Results for point defects in crystals that contain fluorine: maximum atomic spin moment and gap between filled and empty levels

For 6 point defects in crystals that contain fluorine I computed the maximum atomic spin moment and gap between filled and empty levels with PBEsol in GPAW. The table gives the results.

```
crystal     crystal structure                        defect  max. spin moment of an atom (μB)  gap between filled and empty levels (eV)
BaAlBO3F2               P-62c     K-doped, cell of 48 atoms                             0.041                                      0.00
CdPtF6                    R-3  Cd vacancy, cell of 31 atoms                             0.309                                      0.00
AlTlF4                 P4/mmm                       12.5% O                             0.424                                      0.00
SrClF                  P4/nmm                         25% O                             0.424                                      0.27
MgF2                 P4_2/mnm    Au-doped, cell of 24 atoms                             0.645                                      0.40
Fe2TeSO8F2                 C2    Ni-doped, cell of 28 atoms                             3.921                                      0.58
```

The maximum atomic spin moment and the gap between filled and empty levels tend to go together: a larger maximum atomic spin moment mostly comes with a larger gap between filled and empty levels.